### Change in volume per atom and distance to the site's neighbours: results for point defects in crystals that contain cadmium

For 9 point defects in crystals that contain cadmium, we calculated change in volume per atom and distance to the site's neighbours with PBEsol in GPAW. The results are in the table.

```
crystal      crystal structure                      defect  change in volume (%)  mean distance to neighbours (Å)
Cd2Hg2Te3Se               P3m1   I-doped, cell of 32 atoms                  2.67                           3.0992
CdHg5SeS5                 P3m1                      20% Bi                  5.76                           2.8867
CdAs2                   I4_122                    6.25% Bi                  1.89                           2.8238
Cd2SeS                    P3m1                      25% Cl                  3.68                           2.7474
Cd3SnS4                   Cmmm                      25% As                  0.60                           2.7299
Cd3Se2S                   P3m1                    8.33% Sb                  0.95                           2.7263
ZnCdHg4Se6                  Cm                     16.7% P                 -2.95                           2.4275
CdO                zinc blende  Mg-doped, cell of 32 atoms                 -1.89                           1.9903
CsCdF3        cubic perovskite                    14.3% Al                 -1.15                           1.8592
```

I-doped Cd2Hg2Te3Se has the largest distance to the site's neighbours, at 3.0992 Å. CsCdF3 with 14.3% Al has the smallest distance to the site's neighbours, at 1.8592 Å. Where the distance to the site's neighbours is larger, the change in volume per atom is usually larger too. ZnCdHg4Se6 with 16.7% P and CsCdF3 with 14.3% Al break the trend. With 2.4275 Å, the distance to the site's neighbours of ZnCdHg4Se6 with 16.7% P is larger than the 1.8592 Å of CsCdF3 with 14.3% Al. The change in volume per atom of ZnCdHg4Se6 with 16.7% P is smaller, though: -2.95 % against -1.15 %. For the 5 crystals that contain selenium, the distance to the site's neighbours averages 2.7774 Å. The remaining crystals average 2.3508 Å.